Computed formation energy, maximum zone-centre phonon frequency without LO shift, volume per atom and minimum optical phonon frequency across crystals of space group Pmmm that contain oxygen

Below are 9 crystals of space group Pmmm that contain oxygen with their formation energy, maximum zone-centre phonon frequency without LO shift, volume per atom and minimum optical phonon frequency. Each value was computed in MACE at the MACE-MPA-0 level.

| crystal | formation energy (eV/atom) | max. phonon at Γ, no LO shift (cm⁻¹) | volume per atom (Å³) | min. optical phonon at Γ (cm⁻¹) |
|---|---|---|---|---|
| Rb3K3Ag2O2 | −0.604 | 226.3 | 32.87 | 32.1 |
| CaCuTeO | −0.793 | 345.5 | 23.12 | −177.4 |
| CaCuSeO | −1.123 | 364.3 | 18.70 | −167.1 |
| Ba2LaAu3O7 | −1.629 | 596.8 | 16.78 | −176.0 |
| CaCuSO | −1.285 | 424.0 | 16.72 | −147.6 |
| BaCaZrHfO6 | −3.378 | 779.0 | 14.61 | −140.8 |
| ZnCuSO | −0.350 | 730.6 | 14.47 | −236.9 |
| MgZnSn2O4 | −1.362 | 460.3 | 13.72 | −288.5 |
| SrCaTiSnO6 | −2.765 | 780.7 | 12.79 | −192.3 |

The volume per atom spans from 12.79 Å³ for SrCaTiSnO6 to 32.87 Å³ for Rb3K3Ag2O2. A larger volume per atom usually goes with a lower maximum zone-centre phonon frequency without LO shift in this table. Compare BaCaZrHfO6 and MgZnSn2O4. BaCaZrHfO6 has the larger volume per atom, 14.61 Å³ against 13.72 Å³. Its maximum zone-centre phonon frequency without LO shift, 779.0 cm⁻¹, is still higher than the 460.3 cm⁻¹ of MgZnSn2O4. Negative entries in the table are imaginary frequencies. Such a mode shows that the structure is not stable as given. Calculations of this kind do not show whether all of these crystals can be made. Some of them exist only on paper.